**Crystals of space group P-4m2: volume per atom, bulk modulus and Poisson's ratio**

For 16 crystals of space group P-4m2, volume per atom, bulk modulus and Poisson's ratio were calculated with MACE-MPA-0 using MACE 0.3.16. The results are given below.

```
crystal,volume per atom (Å³),bulk modulus (GPa),Poisson's ratio
Ga2SbP,25.0,60.33,0.27
Al2SbP,24.7,72.02,0.29
Mg3CdCu8,14.6,87.93,0.31
AlInSbP,27.7,57.98,0.31
CrMo5Si2,14.5,268.69,0.31
Fe3Co2Cu7,11.9,146.20,0.32
SiGe2Sn,25.0,56.78,0.32
In2SbP,31.2,49.17,0.33
MgFeTe2,31.4,41.64,0.35
CdFeTe2,32.4,41.39,0.35
Hf4TiSi2SnO16,12.0,202.27,0.36
GePb2C,25.0,54.54,0.36
Nb2Al3Co3,13.8,149.78,0.36
NiPdPt2Si2,14.9,170.60,0.37
AgInTe2,35.1,35.36,0.37
VAlN2,11.0,154.87,0.38
```

The highest bulk modulus in the table belongs to CrMo5Si2 (268.69 GPa), the lowest to AgInTe2 (35.36 GPa). Where the volume per atom is larger, the bulk modulus is usually lower. The tendency does not hold for CrMo5Si2 compared with Fe3Co2Cu7. With volume per atom values of 14.5 Å³ and 11.9 Å³, their bulk moduli are 268.69 GPa and 146.20 GPa, so the bulk modulus of CrMo5Si2 is higher.